Maximum gap near the Fermi level and outward shift of the neighbours computed for point defects in crystals that contain sulfur

Calculations with rev-vdW-DF2 in CP2K 2026.2 yielded the maximum gap near the Fermi level and outward shift of the neighbours of 13 point defects in crystals that contain sulfur, which are listed below.

| crystal | crystal structure | defect | max. gap near the Fermi level (eV) | mean outward shift of neighbours (Å) |
|---|---|---|---|---|
| PtSnS4 | P2/m | S-on-Pt antisite, −2.25% biaxial strain in the (001) plane, cell of 24 atoms | 0.675 | 0.19 |
| Ge2TeS | R3m | Te-on-Ge antisite (6-fold site), cell of 28 atoms | 0.352 | 0.18 |
| Hf5SeS9 | P3m1 | Se-on-S antisite (site 9 of 9), cell of 45 atoms | 0.513 | 0.04 |
| W2Mo2SeS7 | Pm | S-on-Mo antisite (next to 6 S), cell of 24 atoms | 0.455 | 0.03 |
| W3MoSe6S2 | Cm | Se-on-S antisite (site 2 of 2), cell of 24 atoms | 0.889 | 0.03 |
| HfSnS4 | P3m1 | Sn vacancy, cell of 23 atoms | 0.694 | -0.03 |
| WS2 | P6_3/mmc | S vacancy, cell of 23 atoms | 0.438 | -0.04 |
| W3MoS8 | Pmm2 | S vacancy (site 1 of 4), cell of 23 atoms | 0.453 | -0.04 |
| WMoS4 | P-6m2 | S vacancy (next to 3 W), cell of 23 atoms | 0.481 | -0.04 |
| W3Se2S4 | P3m1 | S vacancy (site 1 of 4), cell of 35 atoms | 0.372 | -0.06 |
| WMoSe3S | P3m1 | Se vacancy (site 3 of 3), cell of 23 atoms | 0.310 | -0.07 |
| K2Sb4S7 | C2/c | S vacancy (site 1 of 4), cell of 25 atoms | 0.826 | -0.30 |
| In2SeS | R3m | Se vacancy, cell of 27 atoms | 0.766 | -0.31 |

No clear relation between the maximum gap near the Fermi level and the outward shift of the neighbours is apparent in these data. The outward shift of the neighbours is largest for the S-on-Pt antisite in PtSnS4 (0.19 Å) and smallest for the Se vacancy in In2SeS (-0.31 Å).